Calculations with PET-OMAD-S in UPET 0.3.1 provided the elastic constant C44 and density of the 13 crystals of space group P6/mmm in the table. Values of the mean atomic mass were obtained from the formula, not from the calculations.

```
crystal,C44 (GPa),density (g/cm³),mean atomic mass (u)
Na2Tl,4,5.085,83
LaHg2,22,11.900,180
NaSb3O9,24,4.710,41
BaSrCd10,25,7.553,112
SrLaGe4,30,5.946,86
CaSi2,38,2.693,32
NaMo3O9,48,4.218,35
BaLaSi4,51,4.759,65
ZrBe5,146,3.682,23
LuB2,149,9.961,66
ScB2,170,3.750,22
Y3ZrB8,170,5.426,37
HfTi3B8,229,6.455,34
```

- With some exceptions, the crystals with a higher elastic constant C44 are those with a lower mean atomic mass.
- One deviation concerns LuB2 and CaSi2: with 149 GPa against 38 GPa, LuB2 has the higher elastic constant C44, yet its mean atomic mass, 66 u, is higher than the 32 u of CaSi2.
- HfTi3B8 has the highest elastic constant C44 of all entries, 229 GPa, while Na2Tl has the lowest elastic constant C44, 4 GPa.